Calculations with PW91 in GPAW provided the work function and density of states near the Fermi level of 10 films with (100) faces, which are listed in the table below. Structural relaxation preceded these calculations and was performed with PBE.

| crystal | crystal structure | film | work function (eV) | DOS within 0.2 eV of the Fermi level (states/eV per atom) |
|---|---|---|---|---|
| Cu3Sb(100) | Pmmn | 6.4 Å | 4.380 | 0.24 |
| LiAl3(100) | I4/mmm | 12.1 Å | 4.090 | 0.36 |
| Al2Cu(100) | – | 9 Å, Al at the surface | 4.114 | 0.38 |
| MgCu2O3(100) | Pmmn | 4.1 Å | 4.955 | 0.44 |
| Al4Cu3Ir2(100) | – | 9 Å, Ir at the surface | 4.881 | 0.48 |
| TiGe2(100) | Fddd | 5.1 Å | 4.654 | 0.50 |
| HfTiSi2(100) | Pmn2_1 | 5.6 Å | 3.972 | 0.52 |
| InAg3Sn2(100) | – | 7 Å, Sn at the surface | 4.236 | 0.58 |
| TiAl2(100) | Cmmm | 11.8 Å | 4.226 | 0.64 |
| TaPtWSi2Ge(100) | – | 8 Å, Pt at the surface | 4.838 | 0.67 |

The highest density of states near the Fermi level in the table belongs to TaPtWSi2Ge(100) (0.67 states/eV per atom), the lowest to Cu3Sb(100) (0.24 states/eV per atom). Within this set, the density of states near the Fermi level does not follow the work function in any clear way. The mean density of states near the Fermi level is 0.39 states/eV per atom among the 4 crystals that contain copper and 0.55 states/eV per atom among the others.